### Longitudinal speed of sound, mean nearest-neighbour distance and shear modulus computed for crystals of three elements

For 6 crystals of three elements I have put together the longitudinal speed of sound, mean nearest-neighbour distance and shear modulus below. None of these numbers are measured. They come from r2SCAN calculations run in VASP 6.6.1.

\begin{tabular}{lrrr}
\hline
crystal & longitudinal speed of sound (km/s) & mean nearest-neighbour distance (Å) & shear modulus (GPa) \\
\hline
MgTa2O6 (C2/m) & 5.191 & 1.885 & 52.21 \\
GeSiO3 (cubic perovskite) & 8.997 & 1.937 & 143.16 \\
Zr3HfN4 (Pm-3m) & 7.430 & 2.284 & 163.25 \\
PdSnS (Pca2\_1) & 4.866 & 2.503 & 50.65 \\
Rh3Pb2Te2 (R-3m) & 3.552 & 2.698 & 40.01 \\
Al2SbAs (P-3m1) & 4.775 & 2.709 & 28.46 \\
\hline
\end{tabular}

Al2SbAs has the largest mean nearest-neighbour distance in the table, at 2.709 Å. The smallest mean nearest-neighbour distance belongs to MgTa2O6, at 1.885 Å. There is a tendency for a larger mean nearest-neighbour distance to go with a lower longitudinal speed of sound. It is a tendency, not a strict rule. An example that does not fit is GeSiO3, whose mean nearest-neighbour distance of 1.937 Å is larger than the 1.885 Å of MgTa2O6, while its longitudinal speed of sound, at 8.997 km/s, is higher than the 5.191 km/s of MgTa2O6.